Below are 9 crystals of space group P-4m2 that contain phosphorus with their effective hole mass and lattice parameter a. All values are calculated: PBE, run in GPAW 26.7.0.

| crystal | hole mass (mₑ) | a (Å) |
|---|---|---|
| AlBP2 | 0.3 | 3.50 |
| Al4AsP3 | 0.3 | 3.94 |
| B2PN | 0.3 | 2.91 |
| GaAlP2 | 0.3 | 3.91 |
| AlInP2 | 0.2 | 4.04 |
| GaBP2 | 0.2 | 3.52 |
| Al2SbP | 0.2 | 4.14 |
| GaInP2 | 0.1 | 4.05 |
| Ga2AsP | 0.1 | 4.00 |

A larger effective hole mass tends to go with a smaller lattice parameter a, though not in every case. Al2SbP and Ga2AsP go against this. Al2SbP has the larger effective hole mass (0.2 mₑ against 0.1 mₑ), yet its lattice parameter a is larger: 4.14 Å against 4.00 Å. A further case is Al4AsP3 and GaBP2. Al4AsP3 has a larger effective hole mass than GaBP2 (0.3 mₑ vs. 0.2 mₑ), while its lattice parameter a is larger (3.94 Å vs. 3.52 Å).